For 14 crystals of three elements, the Poisson's ratio, Young's modulus and Debye temperature were calculated with PET-OMAD-S using UPET 0.3.1. The results are collected in the following table. The mean atomic mass listed in the table is not a calculated result. It follows directly from the chemical formula.

```
crystal            Poisson's ratio  Young's modulus (GPa)  elastic Debye temperature (K)  mean atomic mass (u)
CsAg2I3 (Cmcm)              0.2853                   13.3                             98                 121.6
HfGaPd2 (Heusler)           0.4543                   43.5                            150                 115.3
HfAlAu2 (Heusler)           0.4324                   59.0                            157                 149.9
MgZn3Te4 (P-43m)            0.3075                   51.5                            211                  91.4
ZrVRe (Imma)                0.3889                  120.0                            262                 109.5
Sc3NiPt2 (P-3m1)            0.3457                  118.5                            279                  97.3
TaNbSb2 (P1)                0.2980                  170.0                            304                 129.3
Si3Ge4Sn (P-43m)            0.2853                   86.9                            321                  61.7
Pd6Si2Ge (P-6)              0.3580                  154.0                            330                  85.3
ZrPdSi (Pnma)               0.2660                  218.8                            437                  75.2
HfTiSi4 (F222)              0.2228                  222.5                            509                  56.4
Mg4TiN4 (P-43m)             0.2561                  189.4                            717                  22.3
HfVB4 (Immm)                0.1448                  507.7                            805                  45.4
Ti2VC3 (I4/mmm)             0.2369                  398.0                            856                  30.5
```

The highest Debye temperature in the table belongs to Ti2VC3, at 856 K. The lowest belongs to CsAg2I3, at 98 K. There is a general tendency for the Young's modulus to be higher in crystals whose Debye temperature is higher. Si3Ge4Sn and ZrVRe run against this tendency. Si3Ge4Sn has the higher Debye temperature of the two (321 K against 262 K), yet its Young's modulus is lower (86.9 GPa against 120.0 GPa). Taking the 3 crystals that contain titanium as a group gives a mean Debye temperature of 694 K, compared with 305 K for the rest of the table.